### Results for crystals of space group P6/mmm: density of states near the Fermi level and volume per atom

For 11 crystals of space group P6/mmm, the density of states near the Fermi level and volume per atom were calculated with PBE in GPAW. The values are collected in the following table.

| crystal | DOS within 0.2 eV of the Fermi level (states/eV per atom) | volume per atom (Å³) |
|---|---|---|
| YZn3C2 | 0.42 | 13.089 |
| YCo5 | 1.56 | 13.831 |
| CdCu5 | 0.35 | 14.431 |
| FeGe | 0.77 | 14.462 |
| LiZn2 | 0.27 | 15.208 |
| Zn | 0.32 | 15.533 |
| LaRu3Si2 | 0.97 | 16.905 |
| LaAl3Pd2 | 0.47 | 18.897 |
| YGa5 | 0.52 | 20.311 |
| LaOs3Sn2 | 1.18 | 20.321 |
| LiCd2 | 0.31 | 21.022 |

No clear trend connects the density of states near the Fermi level with the volume per atom among these crystals. With 21.022 Å³, the volume per atom of LiCd2 is the largest in the table. That of YZn3C2, 13.089 Å³, is the smallest. A mean volume per atom of 14.610 Å³ is found for the 3 crystals that contain zinc, compared with 17.523 Å³ for the rest.